For 17 films that contain phosphorus, the electron affinity, band gap and ionisation energy were calculated with SCAN using GPAW, and the results are collected below. All calculations used structures relaxed beforehand with PBE.

| crystal | crystal structure | film | electron affinity (eV) | band gap (eV) | ionisation energy (eV) |
|---|---|---|---|---|---|
| Ga3Sb2P(010) | Imm2 | 12.7 Å | 4.3 | 0.352 | 4.684 |
| CaCuP(11-20) | P6_3/mmc | 6.1 Å | 3.6 | 0.695 | 4.272 |
| BP(10-10) | wurtzite | 13.8 Å | 4.5 | 0.724 | 5.196 |
| Ga3AsP2(010) | Imm2 | 11.8 Å | 4.2 | 1.226 | 5.385 |
| AlGa4P5(010) | Imm2 | 9.7 Å | 4.5 | 1.272 | 5.740 |
| InP(110) | zinc blende | 10.5 Å | 4.1 | 1.315 | 5.421 |
| Al2GaAs2P(010) | Imm2 | 18.0 Å | 4.2 | 1.318 | 5.517 |
| Ga4In2SbAsP4(100) | – | 8 Å, Sb at the surface | 3.8 | 1.357 | 5.190 |
| AlGa2As2P(11-20) | P3m1 | 8.0 Å | 4.1 | 1.420 | 5.480 |
| Al3GaAs3P(010) | Cm | 8.0 Å | 4.2 | 1.458 | 5.628 |
| Ga2InAsP2(100) | – | 8 Å, As at the surface | 3.9 | 1.478 | 5.377 |
| Al3As2P(11-20) | P3m1 | 8.0 Å | 4.2 | 1.519 | 5.755 |
| Al2Ga3AsP4(100) | Imm2 | 7.9 Å | 4.1 | 1.616 | 5.720 |
| GaP(10-10) | wurtzite | 13.4 Å | 3.9 | 1.628 | 5.504 |
| Al6As5P(10-10) | P31m | 12.0 Å | 3.8 | 1.907 | 5.708 |
| GaAlP2(11-20) | P3m1 | 7.8 Å | 3.9 | 2.083 | 5.987 |
| AlGa2AsP2(11-20) | P3m1 | 4.0 Å | 3.7 | 2.189 | 5.865 |

The ionisation energy is usually higher where the band gap is larger. The trend does not hold for Ga2InAsP2(100) and AlGa4P5(010), among others: Ga2InAsP2(100) has the larger band gap of the two (1.478 eV against 1.272 eV) but a lower ionisation energy (5.377 eV against 5.740 eV). The highest ionisation energy in the table belongs to GaAlP2(11-20) (5.987 eV), the lowest ionisation energy to CaCuP(11-20) (4.272 eV). A mean ionisation energy of 5.711 eV holds for the 9 crystals that contain aluminium, compared with 5.129 eV for the remaining ones.